The table lists the mean nearest-neighbour distance and surface energy of 8 films that contain caesium. All values were calculated with PET-MAD-S 1.6+D3(BJ) in UPET 0.3.1.

```
crystal	crystal structure	film	mean nearest-neighbour distance (Å)	surface energy (J/m²)
Cs2SnI6(111)	Fm-3m	20.0 Å	3.1311	0.140
Cs2SnBr6(111)	Fm-3m	12.5 Å	2.8753	0.155
CsKF2(110)	P4/mmm	11.4 Å	2.7247	0.155
CsGeBr2Cl(010)	Cm	8.0 Å	2.6699	0.169
CsLaNF(11-20)	R3m	7.7 Å	2.4651	0.763
CsRbSnF6(11-20)	P3m1	12.4 Å	2.1753	0.432
CsRbTiF6(11-20)	P3m1	6.0 Å	2.0726	0.426
CsLiTeO4(100)	I-4	15.1 Å	1.9987	0.378
```

Where the mean nearest-neighbour distance is larger, the surface energy is mostly lower. Compare CsLaNF(11-20) with CsLiTeO4(100). The mean nearest-neighbour distance of CsLaNF(11-20) is larger, at 2.4651 Å versus 1.9987 Å. Its surface energy, at 0.763 J/m² versus 0.378 J/m², is higher all the same. Split the table into the 4 crystals that contain fluorine and the rest. The mean surface energy is 0.444 J/m² for the first group and 0.211 J/m² for the second. CsLaNF(11-20) has the highest surface energy in the table, at 0.763 J/m². Cs2SnI6(111) has the lowest, at 0.140 J/m².